The volume per atom and density of 9 crystals of space group P-3m1 are given below. These values come from calculations with PBEsol in VASP.

| crystal | volume per atom (Å³) | density (g/cm³) |
|---|---|---|
| MnCo6 | 10.203 | 9.50 |
| LuScAl2O6 | 10.713 | 5.73 |
| ScInO3 | 11.638 | 5.93 |
| FeCoPd | 12.333 | 9.93 |
| PtRu5 | 13.646 | 14.21 |
| Bi2O3 | 15.164 | 10.21 |
| LiMg3Au2 | 17.292 | 7.58 |
| SiSn | 26.465 | 4.61 |
| La3ZnTl2 | 28.654 | 8.60 |

Does the volume per atom follow the density? For these crystals, no clear pattern emerges. Density is the mean atomic mass divided by the volume per atom. With the mass in u and the volume in Å³, we multiply by 1.6605 to get g/cm³. Of all the crystals, PtRu5 has the highest density, with 14.21 g/cm³. At the other end stands SiSn, with 4.61 g/cm³.